For 15 films with (10-11) faces, the surface energy and mean nearest-neighbour distance were obtained from SevenNet-0 calculations carried out in SevenNet 0.13.0, and the results are compiled below.

| crystal | crystal structure | film | surface energy (J/m²) | mean nearest-neighbour distance (Å) |
|---|---|---|---|---|
| LaCu2(10-11) | P6/mmm | 10.5 Å | 0.69 | 2.636 |
| In2O3(10-11) | R-3c | 4.6 Å | 0.96 | 2.079 |
| Bi(10-11) | R-3m | 7.5 Å | 0.17 | 3.065 |
| Rh(10-11) | hcp | 10.4 Å | 1.76 | 2.640 |
| Sc2O3(10-11) | P-3m1 | 10.3 Å | 1.45 | 2.002 |
| AlCu4(10-11) | R-3m | 6.8 Å | 1.28 | 2.484 |
| TiB2(10-11) | P6/mmm | 12.1 Å | 2.55 | 1.927 |
| CaZn2Sb2(10-11) | P-3m1 | 6.9 Å | 0.27 | 2.754 |
| MgSiO3(10-11) | R-3 | 7.9 Å | 1.58 | 1.782 |
| LaAl2Pb2(10-11) | P-3m1 | 3.6 Å | 0.59 | 2.914 |
| CaSnO3(10-11) | R-3 | 13.6 Å | 1.22 | 2.098 |
| Al3Cu2(10-11) | R-3m | 4.9 Å | 1.06 | 2.482 |
| ZrB2(10-11) | P6/mmm | 10.8 Å | 2.24 | 2.019 |
| TaN(10-11) | P-62m | 4.9 Å | 1.41 | 2.000 |
| CaMg2Sb2(10-11) | P-3m1 | 17.7 Å | 0.54 | 2.917 |

With 2.55 J/m², the surface energy of TiB2(10-11) is the highest in the set. The lowest surface energy, 0.17 J/m², is calculated for Bi(10-11). Crystals with a higher surface energy tend to show a smaller mean nearest-neighbour distance. This tendency is not followed by Rh(10-11) and In2O3(10-11). Although the surface energy of Rh(10-11) is higher (1.76 J/m² against 0.96 J/m²), its mean nearest-neighbour distance of 2.640 Å is larger than the 2.079 Å of In2O3(10-11). When the crystals are divided according to whether they contain calcium, mean surface energies of 0.68 J/m² (for the 3 that do) and 1.31 J/m² (for the others) are obtained.